Using PBEsol within the unnamed code, we calculated the maximum gap near the Fermi level, change in volume per atom and distance to the site's neighbours of 9 point defects in crystals that contain yttrium. The results are collected in the table.

| crystal | crystal structure | defect | max. gap near the Fermi level (eV) | change in volume (%) | mean distance to neighbours (Å) |
|---|---|---|---|---|---|
| BaYAgTe3 | Cmcm | Bi-doped, cell of 36 atoms | 0.4 | -0.2 | 3.032 |
| KY2CuS4 | Cmcm | Pb-doped, cell of 32 atoms | 0.6 | 4.2 | 2.656 |
| Y2ScInN4 | Cm | 25% Ba | 0.9 | 6.7 | 2.615 |
| SrYCuSe3 | Cmcm | Zn-doped, cell of 36 atoms | 1.0 | 0.6 | 2.445 |
| YS2 | C2/m | Hf-doped, cell of 24 atoms | 1.5 | -2.5 | 2.624 |
| YGaO3 | P6_3cm | Zn-doped, cell of 30 atoms | 2.8 | 0.5 | 2.030 |
| YAlGaInO6 | R3 | Mg-doped, cell of 40 atoms | 3.1 | -0.8 | 2.159 |
| YTaO4 | P2/c | 3.12% Se | 3.1 | 4.7 | 2.459 |
| YScSiO5 | C2 | F-doped, cell of 32 atoms | 4.5 | 1.3 | 1.684 |

The distance to the site's neighbours generally runs counter to the maximum gap near the Fermi level, being smaller in crystals whose maximum gap near the Fermi level is larger. This tendency is not without exceptions. Although YTaO4 with 3.12% Se has the larger maximum gap near the Fermi level (3.1 eV against 2.8 eV for Zn-doped YGaO3), its distance to the site's neighbours of 2.459 Å is larger than that of Zn-doped YGaO3, 2.030 Å. Averaged over the 4 crystals that contain oxygen, the maximum gap near the Fermi level is 3.4 eV. The other crystals average 0.9 eV. Among the crystals considered, F-doped YScSiO5 has the largest maximum gap near the Fermi level (4.5 eV), while Bi-doped BaYAgTe3 has the smallest (0.4 eV).